Here we collect 8 point defects in crystals that contain silicon together with their maximum atomic spin moment and gap between filled and empty levels. Every value was calculated with r2SCAN, using VASP 6.6.1.

```
crystal  crystal structure                      defect  max. spin moment of an atom (μB)  gap between filled and empty levels (eV)
Si5GeN8                I-4  Bi-doped, cell of 56 atoms                              0.15                                     0.643
KAlSiO4               P31c  Ga-doped, cell of 42 atoms                              0.18                                     0.000
SiC                   P3m1  Cu-doped, cell of 70 atoms                              0.66                                     0.490
SiO2                P3_221                    8.33% Au                              0.27                                     0.084
ZnSiN2              Pna2_1  In-doped, cell of 32 atoms                              0.14                                     0.000
Ni2SiO4             spinel  As-doped, cell of 56 atoms                              1.67                                     0.716
HfSiC2                 R3m   B-doped, cell of 28 atoms                              0.15                                     0.000
ZrSiO4              I4_1/a  In-doped, cell of 60 atoms                              0.08                                     0.000
```

On the whole, the gap between filled and empty levels is larger where the maximum atomic spin moment is larger, although this is a tendency and not a strict rule. One exception: SiO2 with 8.33% Au has a larger maximum atomic spin moment than Bi-doped Si5GeN8 (0.27 μB against 0.15 μB), while its gap between filled and empty levels is smaller (0.084 eV against 0.643 eV).